We have now completed PBEsol calculations in Quantum ESPRESSO for 9 crystals of space group I-4m2, and the table below gives the resulting effective electron mass and band gap for each of them. All calculations start from structures that had previously been relaxed with PBE.

```
crystal     electron mass (mₑ)  band gap (eV)
ZrHfSiGeO8                0.70            4.5
ZrHfGe2O8                 0.47            3.9
Hf2SiSnO8                 0.53            3.3
HfSi2SnO8                 0.41            2.6
HfTiSi2O8                 3.32            2.5
NaLiPtH4                  0.54            2.1
Hf2SiPbO8                 0.57            1.9
Zn4CdS5                   0.15            1.5
Zn4PbS5                   0.68            1.2
```

We see no clear relation between the band gap and the effective electron mass in this table. Among these crystals, ZrHfSiGeO8 has the largest band gap, at 4.5 eV, while Zn4PbS5 has the smallest, at 1.2 eV.